# Elemental crystals: density and volume per atom

We calculated the density and volume per atom of 13 elemental crystals with PBE in the unnamed code, and the results are listed below.

| crystal | structure | density (g/cm³) | volume per atom (Å³) |
|---|---|---|---|
| C | P23 | 2.71 | 7.36 |
| B | Pmma | 2.00 | 8.97 |
| Cu | Fmmm | 8.39 | 12.57 |
| Ge | Immm | 6.24 | 19.33 |
| Pb | P-1 | 10.68 | 32.22 |
| As | Fd-3m | 4.33 | 28.72 |
| Cu | Cmce | 8.79 | 12.01 |
| Al | I4mm | 2.65 | 16.93 |
| K | I4/mmm | 0.88 | 73.60 |
| Lu | Cmmm | 9.44 | 30.77 |
| Bi | I4/mmm | 10.93 | 31.76 |
| K | P-1 | 0.88 | 73.82 |
| Ca | Pm-3n | 1.57 | 42.46 |

The density does not follow the volume per atom in any obvious way across this set of crystals. It helps to remember that density is simply the mean atomic mass divided by the volume per atom. For masses in u and volumes in Å³, the conversion to g/cm³ is a multiplication by 1.6605.